Calculations with HSE06, run in the unnamed plane-wave code, provide the minimum direct gap, electron affinity and ionisation energy of the 10 films with (11-20) faces in the table below. A relaxation with PBEsol precedes these calculations and supplies the structures.

| crystal | crystal structure | film | minimum direct gap (eV) | electron affinity (eV) | ionisation energy (eV) |
|---|---|---|---|---|---|
| Hg2TeSe(11-20) | P3m1 | 11.2 Å | 1.125 | 4.4 | 5.5 |
| K2ZnCdBi2(11-20) | P-6m2 | 9.6 Å | 1.145 | 3.0 | 4.2 |
| Hg5Si2Ge3S5(11-20) | – | 9 Å, Si at the surface | 1.305 | 4.6 | 5.4 |
| Al2SbP(11-20) | R3m | 10.3 Å | 1.409 | 4.4 | 5.4 |
| CdHgTeS(11-20) | R3m | 8.7 Å | 1.704 | 4.1 | 5.8 |
| GaAgBrN(11-20) | R3m | 5.0 Å | 1.805 | 4.5 | 6.2 |
| CdPbSeS(11-20) | R3m | 10.4 Å | 2.481 | 3.3 | 5.6 |
| CuAgI2(11-20) | P3m1 | 10.8 Å | 2.713 | 3.2 | 5.9 |
| MgZnSe2(11-20) | R3m | 6.1 Å | 3.290 | 3.1 | 6.4 |
| Sc2O3(11-20) | P-3m1 | 10.1 Å | 4.384 | 1.3 | 5.7 |

Crystals with a larger minimum direct gap mostly have a higher ionisation energy as well. Compare Sc2O3(11-20) with GaAgBrN(11-20): the minimum direct gap is 4.384 eV for Sc2O3(11-20) and 1.805 eV for GaAgBrN(11-20), while the ionisation energy is 5.7 eV and 6.2 eV. So the crystal with the larger minimum direct gap here has the lower ionisation energy.

Another exception comes from CdPbSeS(11-20) and CdHgTeS(11-20). The minimum direct gap of CdPbSeS(11-20) is larger (2.481 eV versus 1.704 eV), yet CdPbSeS(11-20) has a lower ionisation energy than CdHgTeS(11-20), with 5.6 eV compared with 5.8 eV. Splitting the table, we find a mean ionisation energy of 5.2 eV for the 3 crystals that contain cadmium and of 5.8 eV for all others.